The table lists distance to the site's neighbours, maximum gap near the Fermi level, maximum atomic spin moment and change in volume per atom for 6 point defects in crystals that contain lutetium, calculated with PBE in the unnamed plane-wave code.

| crystal | crystal structure | defect | mean distance to neighbours (Å) | max. gap near the Fermi level (eV) | max. spin moment of an atom (μB) | change in volume (%) |
|---|---|---|---|---|---|---|
| LuScSi2O7 | C2 | Cd-doped, cell of 44 atoms | 2.327 | 4.4 | 0.1 | 1.925 |
| LuScAl2O6 | P-3m1 | N-doped, cell of 30 atoms | 1.881 | 3.3 | 0.4 | 0.698 |
| Lu2TaNbO8 | P2 | Br-doped, cell of 24 atoms | 2.605 | 3.3 | 0.4 | 12.472 |
| La2LuYO6 | Pm | N-doped, cell of 40 atoms | 2.630 | 2.7 | 0.7 | 0.264 |
| La2Lu2Y2O9 | P3m1 | Cl-doped, cell of 45 atoms | 2.815 | 2.5 | 0.1 | 5.843 |
| LuGaIn2O6 | R3 | N-doped, cell of 40 atoms | 2.234 | 0.8 | 0.6 | 0.454 |

In most cases a larger change in volume per atom comes with a smaller maximum atomic spin moment. Br-doped Lu2TaNbO8 and Cd-doped LuScSi2O7 run against this: Br-doped Lu2TaNbO8 has the larger change in volume per atom (12.472 % against 1.925 %), yet its maximum atomic spin moment is larger, 0.4 μB against 0.1 μB.